Here we collect calculated surface energy, mean nearest-neighbour distance and work function for 8 films that contain tin. The calculations used PBEsol and were run in the unnamed code.

<table>
<tr><th>crystal</th><th>crystal structure</th><th>film</th><th>surface energy (J/m²)</th><th>mean nearest-neighbour distance (Å)</th><th>work function (eV)</th></tr>
<tr><td>WGeSn(100)</td><td>C2/m</td><td>13.0 Å</td><td>1.29</td><td>2.727</td><td>4.42</td></tr>
<tr><td>CuAu5Sn6(10-10)</td><td>P-3m1</td><td>11.2 Å</td><td>0.77</td><td>2.719</td><td>4.39</td></tr>
<tr><td>NiIrSn4(101)</td><td>P4/mmm</td><td>14.5 Å</td><td>0.79</td><td>2.679</td><td>4.30</td></tr>
<tr><td>CuAu2Sn3(11-20)</td><td>R-3c</td><td>7.4 Å</td><td>0.80</td><td>2.647</td><td>4.29</td></tr>
<tr><td>Cu2AuSn3(100)</td><td>C2/m</td><td>10.9 Å</td><td>0.85</td><td>2.622</td><td>4.39</td></tr>
<tr><td>CuAuSn2(11-20)</td><td>P-6m2</td><td>4.2 Å</td><td>0.81</td><td>2.568</td><td>4.44</td></tr>
<tr><td>Ni3Sn2Sb2(001)</td><td>C2/m</td><td>10.2 Å</td><td>0.86</td><td>2.542</td><td>4.46</td></tr>
<tr><td>Si4Ge6SnPb(010)</td><td>Cm</td><td>18.3 Å</td><td>1.09</td><td>2.452</td><td>4.67</td></tr>
</table>

Crystals with a larger work function mostly have a higher surface energy as well, though this is a tendency and not a strict rule. Compare CuAu5Sn6(10-10) with CuAu2Sn3(11-20). Although CuAu5Sn6(10-10) has the larger work function (4.39 eV versus 4.29 eV), its surface energy of 0.77 J/m² is lower than the 0.80 J/m² of CuAu2Sn3(11-20). Ni3Sn2Sb2(001) and WGeSn(100) do not follow the tendency either. Although the work function of Ni3Sn2Sb2(001) is larger (4.46 eV versus 4.42 eV), Ni3Sn2Sb2(001) has a surface energy that is lower than that of WGeSn(100), 0.86 J/m² versus 1.29 J/m². The work function ranges from 4.29 eV for CuAu2Sn3(11-20) to 4.67 eV for Si4Ge6SnPb(010).